### Calculated density of states near the Fermi level and work function of films with (110) faces

The table below gives the density of states near the Fermi level and work function of 11 films with (110) faces, calculated with PBEsol in Quantum ESPRESSO. Before these calculations, the crystal structures were relaxed with PBE.

```
crystal         crystal structure                     film  DOS within 0.2 eV of the Fermi level (states/eV per atom)  work function (eV)
MoAsP(110)                 Cmc2_1                   12.4 Å                                                        0.5               5.000
InP(110)                rock salt                    9.8 Å                                                        0.5               4.664
MnNi(110)                  P4/mmm                   12.5 Å                                                        0.6               4.673
HfTiSi4(110)                 F222                    8.5 Å                                                        0.6               4.171
MnGa(110)                  P4/mmm                   13.4 Å                                                        0.6               4.655
FeNi(110)                  P4/mmm                   10.7 Å                                                        0.9               4.706
Al3Co5Pt2(110)                  –  10 Å, Pt at the surface                                                        1.1               5.398
NbAlCo2(110)               P4/mmm                    7.9 Å                                                        1.1               4.543
Nb(110)                       bcc                    4.7 Å                                                        1.4               4.524
V(110)                        bcc                    6.4 Å                                                        1.7               4.906
Pd(110)                         –  12 Å, Pd at the surface                                                        2.3               4.949
```

No clear pattern links the work function to the density of states near the Fermi level in these data.